Calculations with PW91 in SIESTA gave the Young's modulus and elastic constant C44 of 12 crystals that contain sulfur, which are listed here.

```
crystal               Young's modulus (GPa)  C44 (GPa)
NaLiS (half-Heusler)                  37.46      10.03
Hg2SeS (R3m)                          35.89      11.93
Cd2SeS (P3m1)                         38.45      12.15
Cd3TeSeS (P3m1)                       35.98      12.62
Mg3TeSeS (P3m1)                       41.84      13.15
Cd2SeS (R3m)                          42.67      13.32
CdHgS2 (P3m1)                         46.03      14.22
Mg2SeS (R3m)                          46.92      15.06
YS (rock salt)                       117.53      23.79
CdS (zinc blende)                     46.40      24.91
Cd2SeS (P4/mmm)                       86.82      29.50
ZnCd2S3 (I-4m2)                       56.62      29.64
```

The elastic constant C44 ranges from 10.03 GPa for NaLiS to 29.64 GPa for ZnCd2S3. As a rule, though with exceptions, the crystals with a higher elastic constant C44 also have a higher Young's modulus. The tendency does not hold for ZnCd2S3 and YS. Although ZnCd2S3 has the higher elastic constant C44, 29.64 GPa compared with 23.79 GPa, its Young's modulus of 56.62 GPa is lower than the 117.53 GPa of YS.